I calculated the densities of states near the Fermi level for 13 crystals that contain ruthenium with PBEsol, using CP2K 2026.2, and put the results in the table below. Structural relaxation was done separately, with PBE, before any of these values were calculated. The mean atomic mass doesn't come out of the calculations at all. It is fixed by the formula.

```
crystal     structure  DOS within 0.2 eV of the Fermi level (states/eV per atom)  mean atomic mass (u)
SrRuO3         I4/mcm                                                       1.11                  47.3
Al2NiPtRu        I4mm                                                       1.17                  81.8
LaRu2As2       I4/mmm                                                       0.52                  98.2
PtIrRu2Si4         Pm                                                       0.25                  87.7
CoIrRuSi6        I4mm                                                       0.44                  57.9
Sr2HfRuO6        I4/m                                                       0.28                  55.1
CoPdRuSi6        I4mm                                                       0.41                  48.3
Ni3RuSi2        P-3m1                                                       0.59                  55.6
SrRuO3           Imma                                                       1.06                  47.3
NiRuSi4        P4/mmm                                                       0.36                  45.4
Ir2Ru       CdI2 type                                                       0.91                 161.8
RhRu3            Cmcm                                                       1.02                 101.5
LaRuBi2O6          R3                                                       0.49                  75.4
```

The density of states near the Fermi level and the mean atomic mass don't appear to be related in any obvious way here. The highest density of states near the Fermi level here belongs to Al2NiPtRu, at 1.17 states/eV per atom. The lowest density of states near the Fermi level belongs to PtIrRu2Si4, at 0.25 states/eV per atom. The 5 crystals that contain silicon have a mean density of states near the Fermi level of 0.41 states/eV per atom. The rest come to 0.82 states/eV per atom.